### Crystals of three elements: basal-plane phonon-limited electron mobility at 300 K, bulk modulus and Young's modulus

For 8 crystals of three elements the calculated basal-plane phonon-limited electron mobility at 300 K, bulk modulus and Young's modulus are given below. The calculations used PBEsol and were run in Quantum ESPRESSO. Mobilities combine HSE06 bands (VASP) with GGA electron–phonon couplings (Quantum ESPRESSO).

```
crystal  structure  basal-plane phonon-limited electron mobility at 300 K (cm²/(V s))  bulk modulus (GPa)  Young's modulus (GPa)
ScGa2N3      I-4m2                                                               1085               169.8                    169
MgGeN2        P3m1                                                                631               137.6                    182
B3BiAs2       P3m1                                                                581               114.4                    225
Sc2InN3      I-4m2                                                                577               144.0                    123
GaAlN2        R-3m                                                                514               248.8                    435
Zn2TeS         R3m                                                                479                60.8                     72
MgCdS2        P3m1                                                                266                60.2                     47
Ca3BN3      P4/mmm                                                                 96                87.0                     75
```

On the whole, the bulk modulus rises with the Young's modulus: where the Young's modulus is higher, the bulk modulus is mostly higher too. B3BiAs2 and ScGa2N3 go against this tendency. B3BiAs2 has the higher Young's modulus (225 GPa against 169 GPa), yet its bulk modulus is lower (114.4 GPa against 169.8 GPa). Averaged over the 5 crystals that contain nitrogen, the bulk modulus is 157.4 GPa. For the rest it is 78.5 GPa.